# Films that contain tantalum: surface energy and mean nearest-neighbour distance

I calculated the surface energy and mean nearest-neighbour distance of 7 films that contain tantalum with PET-OMAD-S, using UPET, and collected the results in the table below.

```
crystal         crystal structure    film  surface energy (J/m²)  mean nearest-neighbour distance (Å)
TaMo3N4(10-10)              P-3m1  12.3 Å                  1.924                                 2.13
TaC(110)              zinc blende   6.8 Å                  2.512                                 2.02
TaNbAsP(010)                   Cm   5.1 Å                  2.638                                 2.48
TaWMo(110)                   I4mm   4.5 Å                  3.006                                 2.57
Ta3Ga2(100)                P4/mbm   3.4 Å                  2.743                                 2.69
TaCo2(10-10)             P6_3/mmc   8.1 Å                  2.834                                 2.41
TiTa2N3(001)               I4/mmm  19.5 Å                  0.957                                 2.10
```

In this table TaWMo(110) reaches the highest surface energy, 3.006 J/m², while TiTa2N3(001) has the lowest surface energy, 0.957 J/m². Crystals with a larger mean nearest-neighbour distance mostly have a higher surface energy as well. Against this tendency, the surface energy of TaMo3N4(10-10) (1.924 J/m²) is lower than that of TaC(110) (2.512 J/m²), although TaMo3N4(10-10) has a larger mean nearest-neighbour distance (2.13 Å against 2.02 Å).